The table below lists the electron affinity and ionisation energy of 13 films with (11-20) faces, which we calculate with LDA in VASP. For the structures, we rely on a prior relaxation with PBEsol.

| crystal | crystal structure | film | electron affinity (eV) | ionisation energy (eV) |
|---|---|---|---|---|
| LiBiO3(11-20) | R-3c | 5.4 Å | 6.81 | 7.303 |
| Hg2SeS(11-20) | P3m1 | 6.4 Å | 4.71 | 5.876 |
| Al3AsP2(11-20) | P3m1 | 7.8 Å | 4.60 | 5.780 |
| GaInN2(11-20) | – | 8 Å, In at the surface | 5.01 | 5.724 |
| CdHgTeSe(11-20) | P3m1 | 4.5 Å | 4.01 | 5.698 |
| AlIn2AsP2(11-20) | P3m1 | 6.1 Å | 4.98 | 5.481 |
| GaInSbAs(11-20) | R3m | 4.3 Å | 4.02 | 5.150 |
| Pb2SeS(11-20) | P3m1 | 6.3 Å | 4.44 | 4.846 |
| ScGaN2(11-20) | P3m1 | 10.1 Å | 2.76 | 4.675 |
| KBiS2(11-20) | – | 10 Å, K at the surface | 3.47 | 4.603 |
| AlBSbAs(11-20) | P3m1 | 5.6 Å | 4.23 | 4.365 |
| SrCdSnH2(11-20) | P3m1 | 14.2 Å | 4.10 | 4.338 |
| BaTlSiH(11-20) | P3m1 | 6.8 Å | 3.87 | 3.966 |

LiBiO3(11-20) has the highest ionisation energy in the table, 7.303 eV, and BaTlSiH(11-20) has the lowest, 3.966 eV. The electron affinity and the ionisation energy largely go together: a larger electron affinity usually comes with a higher ionisation energy. The tendency does not hold for Pb2SeS(11-20) and CdHgTeSe(11-20). With 4.44 eV against 4.01 eV, Pb2SeS(11-20) has the larger electron affinity, yet its ionisation energy is lower: 4.846 eV against 5.698 eV. SrCdSnH2(11-20) and ScGaN2(11-20) form a further exception: SrCdSnH2(11-20) has the larger electron affinity (4.10 eV against 2.76 eV), yet its ionisation energy of 4.338 eV is lower than the 4.675 eV of ScGaN2(11-20).